Calculated maximum gap near the Fermi level and distance to the site's neighbours for point defects in crystals that contain mercury

Below are calculated values of the maximum gap near the Fermi level and distance to the site's neighbours for 14 point defects in crystals that contain mercury, obtained with r2SCAN+rVV10 in the unnamed code.

```
crystal        crystal structure                      defect  max. gap near the Fermi level (eV)  mean distance to neighbours (Å)
Mg2ZnCd2HgTe6                 C2                    16.7% In                                 1.2                            2.871
HgTe                 zinc blende  Ge-doped, cell of 32 atoms                                 0.3                            2.866
Hg3Bi2S2Cl8                 C2/m                      25% Pb                                 3.0                            2.831
HgS                  zinc blende                    6.25% Pb                                 0.5                            2.799
Cd5HgSe5S                     R3  Sb-doped, cell of 48 atoms                                 0.3                            2.785
Cu2HgSiTe4                 I-42m  Au-doped, cell of 40 atoms                                 0.3                            2.719
AlAgHg2S4                  I-42m  Sb-doped, cell of 32 atoms                                 1.0                            2.666
Ag2HgGeTe3S                   Cm  Se-doped, cell of 32 atoms                                 0.3                            2.514
ZnHgS2                      P3m1  As-doped, cell of 36 atoms                                 0.3                            2.484
HgSe                      P3_221  Pt-doped, cell of 24 atoms                                 0.5                            2.468
GaCuHg2S4                    I-4  Al-doped, cell of 32 atoms                                 0.3                            2.305
HgCN2                     P2_1/c  Au-doped, cell of 32 atoms                                 2.0                            1.978
HgO                       P3_221                    8.33% Co                                 0.4                            1.904
Ag2HgSiSe2S2                  C2   O-doped, cell of 32 atoms                                 0.8                            1.594
```

Of all the crystals listed, Mg2ZnCd2HgTe6 with 16.7% In has the largest distance to the site's neighbours (2.871 Å) and O-doped Ag2HgSiSe2S2 the smallest (1.594 Å). Within this table, the maximum gap near the Fermi level and the distance to the site's neighbours show no clear relation to each other. For the 4 crystals that contain tellurium, the mean distance to the site's neighbours comes to 2.742 Å, and for the rest it comes to 2.381 Å.